# Calculated distance to the site's neighbours, change in volume per atom and density of states near the Fermi level of point defects in crystals that contain selenium

VASP 6.6.1 calculations with PBE+D3(BJ) supplied the distance to the site's neighbours, change in volume per atom and density of states near the Fermi level of the 14 point defects in crystals that contain selenium tabulated below.

```
crystal      crystal structure                      defect  mean distance to neighbours (Å)  change in volume (%)  DOS within 0.4 eV of the Fermi level (states/eV per atom)
TaW3Se8                  P-6m2                     4.17% P                            2.420                -0.694                                                       0.29
TaWSe2S2                  P3m1                     12.5% P                            2.439                 0.029                                                       0.36
Ti3Te4Se2                 P3m1  Cl-doped, cell of 36 atoms                            2.532                 0.195                                                       0.50
TaSnSe4                  P-3m1  Al-doped, cell of 24 atoms                            2.549                -2.520                                                       0.39
Ta2TeSe3                  P3m1  As-doped, cell of 36 atoms                            2.572                -0.270                                                       0.57
PtTeSe                    P3m1  Rh-doped, cell of 27 atoms                            2.573                -0.516                                                       0.30
HfTi4Se10                P-3m1  Ta-doped, cell of 45 atoms                            2.585                 0.198                                                       0.33
TiSnSe2S2                 P3m1                       25% P                            2.655                -2.389                                                       0.32
PdTeSe                    P3m1  Br-doped, cell of 36 atoms                            2.706                 0.874                                                       0.48
ReMoSe2S2                 C2/m                      25% Sb                            2.745                 2.898                                                       0.26
TiPd4Te6Se4               P3m1                     16.7% I                            2.838                 1.660                                                       0.56
TiSnSe4                   P2/m  Bi-doped, cell of 24 atoms                            2.861                 1.210                                                       0.34
NbTeSe                    P3m1                      25% Sb                            2.907                 0.228                                                       0.77
NbWSe2S2                  P3m1                      25% Sb                            2.997                 1.061                                                       0.34
```

- Crystals with a larger distance to the site's neighbours tend to have a larger change in volume per atom as well.
- Against the trend, TiSnSe2S2 with 25% P combines a larger distance to the site's neighbours than Cl-doped Ti3Te4Se2 (2.655 Å versus 2.532 Å) with a smaller change in volume per atom (-2.389 % versus 0.195 %).
- Likewise, NbTeSe with 25% Sb has a larger distance to the site's neighbours than ReMoSe2S2 with 25% Sb (2.907 Å compared with 2.745 Å), while its change in volume per atom is smaller, at 0.228 % against 2.898 %.
- ReMoSe2S2 with 25% Sb shows the largest change in volume per atom in the table (2.898 %), while Al-doped TaSnSe4 shows the smallest (-2.520 %).